## Data on density of states near the Fermi level and density for crystals that contain germanium

Calculations with r2SCAN in GPAW supplied the density of states near the Fermi level and density shown here for 6 crystals that contain germanium. The mean atomic mass needs no calculation beyond the formula itself.

```json
[
  {"crystal": "Ag2AuGe", "structure": "F-43m", "mean atomic mass (u)": 121.34, "DOS within 0.2 eV of the Fermi level (states/eV per atom)": 0.199, "density (g/cm³)": 11.4},
  {"crystal": "Zn2AuGe", "structure": "F-43m", "mean atomic mass (u)": 100.09, "DOS within 0.2 eV of the Fermi level (states/eV per atom)": 0.449, "density (g/cm³)": 9.9},
  {"crystal": "Cu3Ge", "structure": "Cu3Au type", "mean atomic mass (u)": 65.82, "DOS within 0.2 eV of the Fermi level (states/eV per atom)": 0.295, "density (g/cm³)": 8.8},
  {"crystal": "GeAs", "structure": "rock salt", "mean atomic mass (u)": 73.78, "DOS within 0.2 eV of the Fermi level (states/eV per atom)": 0.301, "density (g/cm³)": 6.3},
  {"crystal": "Ge5Sn3", "structure": "P-43m", "mean atomic mass (u)": 89.91, "DOS within 0.2 eV of the Fermi level (states/eV per atom)": 0.029, "density (g/cm³)": 5.5},
  {"crystal": "Si4GeC3", "structure": "Amm2", "mean atomic mass (u)": 27.63, "DOS within 0.2 eV of the Fermi level (states/eV per atom)": 0.091, "density (g/cm³)": 3.6}
]
```

Crystals with a higher density mostly have a higher mean atomic mass as well, though not without exceptions. Consider Cu3Ge and Ge5Sn3. Although the density of Cu3Ge is higher (8.8 g/cm³ against 5.5 g/cm³), its mean atomic mass is lower: 65.82 u against 89.91 u. Despite heavier atoms, Ge5Sn3 is less dense than Cu3Ge. Its volume per atom is 27.16 Å³, against 12.43 Å³. Since density is mean atomic mass divided by volume per atom, this accounts for the difference. Values of density range from 3.6 g/cm³ for Si4GeC3 up to 11.4 g/cm³ for Ag2AuGe.